Below, 11 films with (100) faces are compared by their surface energy, band gap and mean nearest-neighbour distance. Every entry is a calculated result, obtained with r2SCAN in VASP.

```
crystal        crystal structure    film  surface energy (J/m²)  band gap (eV)  mean nearest-neighbour distance (Å)
Sc2GeTe4(100)              I-4m2   5.9 Å                    0.2          0.944                                2.777
CdHgS2(100)               Pca2_1   7.2 Å                    0.3          1.666                                2.460
LiC(100)                    Immm   7.3 Å                    0.6          3.847                                1.708
CuBiSeO(100)              P4/nmm   5.8 Å                    0.6          0.000                                2.297
Ca4Bi2O(100)              I4/mmm  11.8 Å                    1.0          0.000                                2.698
SrPd2Ge2(100)             I4/mmm   8.7 Å                    1.0          0.000                                2.622
HfSnO4(100)                 Cmmm   6.7 Å                    1.0          2.322                                1.997
TiPtSi2(100)              Pmn2_1   8.0 Å                    1.1          0.000                                2.496
GaB2N3(100)                 Imm2   8.2 Å                    1.6          2.561                                1.587
Nb3Al8(100)                 C2/m  13.8 Å                    2.0          0.000                                2.698
IrRu3(100)                  Imm2   5.4 Å                    3.5          0.000                                2.522
```

The mean nearest-neighbour distance ranges from 1.587 Å for GaB2N3(100) to 2.777 Å for Sc2GeTe4(100). The table shows a tendency for the mean nearest-neighbour distance to decrease as the band gap increases. The tendency does not hold for Sc2GeTe4(100) and CuBiSeO(100): Sc2GeTe4(100) has the larger band gap, 0.944 eV against 0.000 eV, but a larger mean nearest-neighbour distance, 2.777 Å against 2.297 Å.